We computed effective electron mass, maximum zone-centre phonon frequency without LO shift and band gap with PBE in the unnamed code for 11 crystals that contain oxygen, and the table gives the results.

```
crystal     structure  electron mass (mₑ)  max. phonon at Γ, no LO shift (cm⁻¹)  band gap (eV)
La2LuYO6           Pm               1.422                                 532.1            4.0
CaO         rock salt               0.576                                 255.7            3.7
HfGeO4          P-4m2               0.243                                 699.1            1.0
Ca4BiAsO         I4mm               0.252                                 335.9            1.1
NaAlO2           R-3m               0.385                                 652.2            4.7
AlGaSeO6      P-42_1m               0.258                                 774.9            0.6
BaSrHfPbO6       Pmm2               0.286                                 722.2            1.4
MgSiO3           C2/m               0.422                                1005.8            4.5
Sr3BAsO3     P6_3/mmc               0.255                                1207.3            1.9
InGaZnO4          R3m               0.180                                 602.4            1.1
HfZn2SnO6          R3               0.283                                 691.2            2.5
```

For the effective electron mass, the extremes are La2LuYO6 (1.422 mₑ) and InGaZnO4 (0.180 mₑ). If you compare crystals two at a time, the one with the larger effective electron mass mostly also has the larger band gap. The tendency does not hold for AlGaSeO6 and InGaZnO4. The effective electron mass is 0.258 mₑ for AlGaSeO6 and 0.180 mₑ for InGaZnO4, while the band gap is 0.6 eV and 1.1 eV respectively, so the band gap of AlGaSeO6 is smaller.

Keep in mind that PBE tends to give band gaps smaller than the measured values.